**Calculated band gap and effective hole mass of crystals that contain boron**

The table below holds 6 crystals that contain boron. Its columns give the band gap and effective hole mass. The values come from calculations with PBE in SIESTA. The atomic positions and cells had already been relaxed with PBEsol. The column for mean atomic mass comes from the chemical formula alone.

| crystal | structure | mean atomic mass (u) | band gap (eV) | hole mass (mₑ) |
|---|---|---|---|---|
| Ga5BP6 | Cm | 45 | 1.212 | 0.25 |
| Ga2BP3 | P3m1 | 41 | 0.887 | 0.25 |
| Al5B2P7 | Imm2 | 27 | 0.867 | 0.34 |
| YSc3B4O12 | R32 | 23 | 4.590 | 2.55 |
| Al5B3N8 | Cm | 17 | 4.267 | 0.88 |
| AlBO3 | R-3c | 17 | 5.867 | 1.30 |

The band gap and the effective hole mass tend to go together. A larger band gap mostly comes with a larger effective hole mass. One exception is Ga5BP6 against Al5B2P7. Ga5BP6 has the larger band gap (1.212 eV against 0.867 eV). Yet its effective hole mass is smaller: 0.25 mₑ against 0.34 mₑ. AlBO3 has the largest band gap here, 5.867 eV. Al5B2P7 has the smallest, 0.867 eV.